Lattice parameter c, extinction coefficient at 589 nm and density of crystals of space group I-42d that contain phosphorus

Below are lattice parameter c, extinction coefficient at 589 nm and density of 6 crystals of space group I-42d that contain phosphorus. All values were calculated with PBEsol in GPAW 26.7.0.

| crystal | c (Å) | extinction coefficient at 589 nm | density (g/cm³) |
|---|---|---|---|
| MgSiP2 | 10.0948 | 0.05 | 2.29 |
| BeGeP2 | 10.3919 | 0.12 | 3.43 |
| ZnSnP2 | 11.2785 | 1.40 | 4.59 |
| MgPbP2 | 11.8389 | 1.46 | 4.66 |
| CdGeP2 | 10.8669 | 1.60 | 4.63 |
| GePbP2 | 7.9856 | 3.61 | 6.17 |

Where the extinction coefficient at 589 nm is higher, the density is usually higher too. CdGeP2 does not fit this trend. Its extinction coefficient at 589 nm is higher than that of MgPbP2 (1.60 against 1.46), yet its density is lower (4.63 g/cm³ against 4.66 g/cm³). Of all crystals here, GePbP2 has the highest extinction coefficient at 589 nm and MgSiP2 the lowest.